**Calculated electron affinity and band gap of films that contain oxygen**

For 13 films that contain oxygen, the electron affinity and band gap were obtained from PBE calculations carried out with CP2K 2026.2, and the results are collected in the following table. The atomic positions and cell shapes had been optimized beforehand with PBEsol.

```
crystal,crystal structure,film,electron affinity (eV),band gap (eV)
GeSnO4(010),–,"7 Å, O at the surface",6.3,1.0
SnSiO4(100),Pmn2_1,5.9 Å,6.2,1.4
GaBSO2(010),Ima2,9.0 Å,5.1,1.1
V2O5(010),Pmmn,5.8 Å,5.0,1.6
Mg3Zn5Ni2O10(11-20),–,"8 Å, Ni at the surface",4.9,0.3
TiO2(100),Pbcn,4.5 Å,4.8,3.1
ZrTiO4(100),C2,4.9 Å,4.1,3.9
MgAlInO4(11-20),R3m,8.2 Å,3.9,1.9
YNbO4(001),P2/c,5.3 Å,3.2,4.1
ScAlO3(11-20),R3c,5.1 Å,3.0,3.6
MgSiO3(100),Pnma,4.9 Å,2.7,3.3
SrHfO3(001),Pnma,5.7 Å,2.0,3.2
HfO2(010),P2_1/c,7.8 Å,1.7,2.0
```

- A larger electron affinity is usually accompanied by a smaller band gap in this table.
- Not every crystal fits. ZrTiO4(100) has a larger electron affinity than HfO2(010) (4.1 eV against 1.7 eV), but a larger band gap (3.9 eV against 2.0 eV).
- Of all the entries, GeSnO4(010) shows the largest electron affinity (6.3 eV) and HfO2(010) the smallest (1.7 eV).